PBEsol calculations in VASP 6.6.1 give the effective electron mass, band gap and effective hole mass of the 8 crystals that contain oxygen listed here.

| crystal | electron mass (mₑ) | band gap (eV) | hole mass (mₑ) |
|---|---|---|---|
| MgZnSn2O4 (Pm) | 0.434 | 1.42 | 0.6 |
| Zr2SnPb3O9 (P4mm) | 0.342 | 2.26 | 0.8 |
| Ba3Zr2Nb2O12 (R-3m) | 0.523 | 2.13 | 1.3 |
| NaTlO (P6_3mc) | 0.257 | 0.85 | 1.5 |
| Al2GeSnO6 (R3) | 0.697 | 1.38 | 1.6 |
| Cs2O (R-3m) | 0.353 | 0.93 | 2.3 |
| Ge2SnO6 (C2/c) | 0.325 | 2.24 | 2.8 |
| CaCrO4 (I4_1/amd) | 1.283 | 2.23 | 4.8 |

Of all entries, Zr2SnPb3O9 has the largest band gap (2.26 eV) and NaTlO the smallest (0.85 eV). Sorting by band gap leaves the effective electron mass without any clear pattern.